**Calculated shear modulus and Debye temperature of crystals of space group Ama2**

Listed here are the shear modulus and Debye temperature of 13 crystals of space group Ama2, as obtained from MACE-MPA-0 calculations run in MACE 0.3.16.

\begin{tabular}{lrr}
\hline
crystal & shear modulus (GPa) & elastic Debye temperature (K) \\
\hline
SnPb2Se4 & 9.84 & 130.5 \\
SnPb2Te4 & 4.26 & 80.7 \\
AlInAg2Se4 & 11.62 & 168.0 \\
VMnBe & 75.63 & 540.0 \\
GaCd2AgO4 & 16.90 & 223.0 \\
ZnCu2GeTe4 & 17.84 & 193.8 \\
ZnAg2SnS4 & 14.42 & 206.3 \\
Ni2CuSn & 52.02 & 332.7 \\
In2CdTe2Se2 & 12.27 & 156.4 \\
TaNb2Sb & 88.86 & 359.4 \\
Ta2NbSb & 83.62 & 321.8 \\
Cr2MoSi & 118.68 & 567.2 \\
ZnCdSn2Sb4 & 10.23 & 141.5 \\
\hline
\end{tabular}

Crystals with a higher Debye temperature mostly have a higher shear modulus as well. Compare AlInAg2Se4 with In2CdTe2Se2. The Debye temperature of AlInAg2Se4 is higher (168.0 K against 156.4 K), while its shear modulus is lower (11.62 GPa against 12.27 GPa), contrary to the tendency. The shear modulus ranges from 4.26 GPa for SnPb2Te4 to 118.68 GPa for Cr2MoSi.